### Calculated effective electron mass, band gap and effective hole mass of crystals that contain tin

Here we compare 7 crystals that contain tin in terms of their effective electron mass, band gap and effective hole mass. The values were computed with mBJ, using VASP 6.6.1. All structures were first relaxed with r2SCAN and then used as they were. The mean atomic mass column needs no calculation, since it is fixed by the formula of each crystal.

\begin{tabular}{lrrrrr}
\hline
crystal & structure & electron mass (mₑ) & band gap (eV) & hole mass (mₑ) & mean atomic mass (u) \\
\hline
SiSn3O8 & C2 & 0.4 & 2.936 & 2.7 & 43 \\
ZrHfSn2O8 & P2\_1 & 0.5 & 4.172 & 2.1 & 53 \\
BaTi2SnO6 & Amm2 & 1.1 & 1.968 & 2.1 & 45 \\
Sr3HfSn2O9 & P4/mmm & 0.4 & 3.620 & 1.9 & 55 \\
ZrSnPb2O6 & Cm & 0.4 & 3.492 & 0.8 & 72 \\
MgAg2SnTe3S & Cc & 0.3 & 0.573 & 0.4 & 97 \\
ZnCdSn2As2P2 & P1 & 0.1 & 0.906 & 0.2 & 78 \\
\hline
\end{tabular}

There is a general tendency for the effective electron mass to be larger where the effective hole mass is larger. Compare SiSn3O8 with ZrHfSn2O8. Although SiSn3O8 has the larger effective hole mass (2.7 mₑ versus 2.1 mₑ), its effective electron mass of 0.4 mₑ is smaller than that of ZrHfSn2O8, which is 0.5 mₑ. The effective electron mass spans a range from 0.1 mₑ for ZnCdSn2As2P2 to 1.1 mₑ for BaTi2SnO6.